**Summary of density, transverse speed of sound and elastic constant C13 across crystals of three elements**

Calculated density, transverse speed of sound and elastic constant C13 for 19 crystals of three elements are tabulated here. Method: r2SCAN, program: unnamed code.

```
crystal,density (g/cm³),transverse speed of sound (km/s),C13 (GPa)
NbW2C3 (P-6m2),12.77,4.16,156
NbCo6W (P-6m2),11.46,3.56,167
TiWGe (I4mm),10.90,3.10,119
WSiAs (P4/nmm),10.29,2.89,127
NbAl5Pt2 (I4/mmm),8.38,2.91,115
Pb3SeS2 (P-3m1),7.68,2.01,42
Al2NiRh (P4/mmm),7.15,3.56,162
Al4GaCo5 (P4/mmm),6.94,4.32,134
Zn2HgTe3 (P6_3mc),6.42,1.75,27
TiNbC2 (I4_1/amd),6.39,5.86,123
CoPtF6 (R-3),6.23,2.12,40
SnSiO4 (P-42_1m),5.94,4.88,169
TiAl2Rh (P4/mmm),5.77,3.55,119
Ti2AsC (R-3m),5.66,3.92,127
Y3AlO6 (R3),5.13,3.78,95
Sn4Se3S5 (R3m),4.82,2.37,18
CsCrS2 (R-3m),4.47,2.85,29
MgSiN2 (I-42d),3.16,5.82,161
AlPO4 (I-4),2.20,3.23,15
```

The transverse speed of sound ranges from 1.75 km/s for Zn2HgTe3 to 5.86 km/s for TiNbC2. Crystals with a higher elastic constant C13 mostly have a higher transverse speed of sound. Not every pair follows this. For NbCo6W the elastic constant C13 is 167 GPa, for TiNbC2 it is 123 GPa, yet the transverse speed of sound of NbCo6W, at 3.56 km/s, is lower than the 5.86 km/s of TiNbC2. WSiAs against Y3AlO6 breaks the tendency too. The elastic constant C13 of WSiAs is higher (127 GPa vs. 95 GPa), but its transverse speed of sound, 2.89 km/s, is lower than the 3.78 km/s of Y3AlO6. Of the entries, 3 contain carbon. Their transverse speed of sound averages 4.65 km/s, that of the others 3.29 km/s. A similar elastic constant C13 does not ensure a similar transverse speed of sound: Al2NiRh and MgSiN2 have 162 GPa and 161 GPa, yet 3.56 km/s and 5.82 km/s.